### Calculated Debye temperature and minimum optical phonon frequency of crystals that contain aluminium

For 17 crystals that contain aluminium, the Debye temperature and minimum optical phonon frequency were calculated with EAM using LAMMPS, and the results are given below.

\begin{tabular}{lrrr}
\hline
crystal & structure & elastic Debye temperature (K) & min. optical phonon at Γ (cm⁻¹) \\
\hline
AlCu3Pt & R3m & 242.98 & 46.44 \\
AlCu2Ag2 & R3m & 269.89 & 50.25 \\
AlCuPt2 & P3m1 & 252.93 & 57.06 \\
Al2Pb & CdI2 type & 155.61 & 58.06 \\
AlCoCu2 & R3m & 292.50 & 60.39 \\
AlCu2Ag & R3m & 282.34 & 60.78 \\
Al3CuAg & R3m & 335.38 & 64.34 \\
AlNiCu2 & P3m1 & 285.53 & 66.25 \\
Al5Ag3 & P4/mmm & 294.68 & 74.88 \\
Ti2Al5Pt & P2 & 326.59 & 78.52 \\
Al5Ag & P2/m & 340.36 & 79.95 \\
Al5Co & P4/mmm & 417.28 & 85.49 \\
AlAg8 & I4/mmm & 229.09 & 89.48 \\
Al5CoPt & Cm & 362.42 & 89.73 \\
Zr3Al3NiCu2 & P-62m & 300.23 & 104.68 \\
AlPtMo6 & Pm-3 & 418.35 & 106.12 \\
AlNi & R-3m & 468.59 & 196.02 \\
\hline
\end{tabular}

- The minimum optical phonon frequency ranges from 46.44 cm⁻¹ for AlCu3Pt to 196.02 cm⁻¹ for AlNi.
- For most crystals in the table, a higher Debye temperature is accompanied by a higher minimum optical phonon frequency.
- An exception to this tendency is AlCoCu2: its Debye temperature is higher than that of AlAg8 (292.50 K against 229.09 K), yet its minimum optical phonon frequency is lower (60.39 cm⁻¹ against 89.48 cm⁻¹).
- Of the crystals listed, 3 contain nickel. Their mean minimum optical phonon frequency is 122.32 cm⁻¹, against 71.53 cm⁻¹ for the remaining entries.